The following table contains the lattice parameter a and bulk modulus of 9 crystals with the spinel structure. None of the values are measured. They were obtained from calculations with PBE in GPAW.

```
crystal     a (Å)  bulk modulus (GPa)
In2CdSe4  11.5446                  50
Y2ZnSe4   11.5112                  55
ZnAl2Se4  10.6907                  67
Al2CdSe4  10.9545                  64
HgAl2Se4  11.0015                  62
CaRh2O4    8.9771                 155
Y2MgSe4   11.6725                  52
Cd2SnO4    9.2929                 127
CaY2Se4   12.0124                  48
```

Of all the entries, CaY2Se4 shows the lowest bulk modulus and CaRh2O4 the highest, with values of 48 GPa and 155 GPa respectively. A larger lattice parameter a usually goes together with a lower bulk modulus in this table. The comparison of Y2MgSe4 with In2CdSe4 runs against this pattern. Although Y2MgSe4 has a larger lattice parameter a (11.6725 Å versus 11.5446 Å), its bulk modulus of 52 GPa is higher than that of In2CdSe4 (50 GPa). Averaged over the 3 crystals that contain yttrium, the bulk modulus is 52 GPa. For the remaining crystals the mean is 88 GPa.